The values in the table are computed ones: the minimum direct gap, lattice parameter c and mean nearest-neighbour distance of 6 crystals of space group I-42m, from rVV10+U runs in the unnamed code. The mean atomic mass in the table is not a result of the calculations but follows directly from the formula.

```
crystal   minimum direct gap (eV)  mean atomic mass (u)   c (Å)  mean nearest-neighbour distance (Å)
YScAl2O6                     2.95                    28   7.369                                 1.96
Hf3TiO8                      3.68                    59  10.544                                 2.00
Hf3SnO8                      3.54                    65  10.640                                 2.06
LuYAl2O6                     3.77                    41   7.472                                 1.98
YAl2BiO6                     2.66                    45   7.631                                 2.01
ZrHf3O8                      4.44                    63  10.558                                 2.08
```

If you list the crystals by lattice parameter c, the mean atomic mass falls into the same order, and every crystal keeps its place.